**The effective electron mass and effective hole mass of crystals that contain phosphorus as calculated**

Listed here are the effective electron mass and effective hole mass of 6 crystals that contain phosphorus, each value calculated with PBE+D3 in VASP. For the structures I relied on a prior relaxation with PBEsol.

```
crystal     structure  electron mass (mₑ)  hole mass (mₑ)
Al2PBr         Pmn2_1               0.973           1.367
AlInPBr            Pm               0.346           0.644
SnPI               Cm               0.233           0.629
Sr3PCl3         Pm-3m               0.420           0.405
Al4AsP3          Amm2               0.308           0.311
AlIn4As3P2      I-4m2               0.038           0.090
```

The effective hole mass ranges from 0.090 mₑ for AlIn4As3P2 to 1.367 mₑ for Al2PBr. In most pairs of crystals, the one with the larger effective hole mass also has the larger effective electron mass. I note AlInPBr and Sr3PCl3 as one departure from the rule. The effective hole mass of AlInPBr (0.644 mₑ) is larger than that of Sr3PCl3 (0.405 mₑ), and still its effective electron mass, 0.346 mₑ, is smaller than 0.420 mₑ.